# Formation energy and density computed for a set of crystals that contain copper

We ran revPBE calculations in SIESTA 5.4.2 on 11 crystals that contain copper and collected their formation energy and density in the table below.

| crystal | structure | formation energy (eV/atom) | density (g/cm³) |
|---|---|---|---|
| LaCuAsCl | R3m | -0.86 | 3.65 |
| LaCuNCl | R3m | -1.09 | 4.27 |
| Al8Cu2PtRu | C2 | -0.35 | 5.61 |
| InCuO | Aem2 | -0.36 | 5.82 |
| BaCuOF | P4/nmm | -2.08 | 5.99 |
| YCu | CsCl type | -0.20 | 6.00 |
| Al3In3Co2Cu2 | Pm | -0.08 | 6.53 |
| ZrCu | CsCl type | -0.09 | 7.25 |
| In8CoCuPd2 | P422 | -0.14 | 8.18 |
| Ni3Cu5 | P2/m | 0.05 | 8.73 |
| Al2CuPt2Ir | P-4m2 | -0.28 | 11.08 |

- On the whole, the density goes up as the formation energy goes up. Expect some exceptions.
- Take Al3In3Co2Cu2 (formation energy -0.08 eV/atom, density 6.53 g/cm³) and Al2CuPt2Ir (formation energy -0.28 eV/atom, density 11.08 g/cm³). The first has the higher formation energy, but its density is lower, which goes against the trend.
- No crystal in the table has a density above that of Al2CuPt2Ir (11.08 g/cm³) or below that of LaCuAsCl (3.65 g/cm³).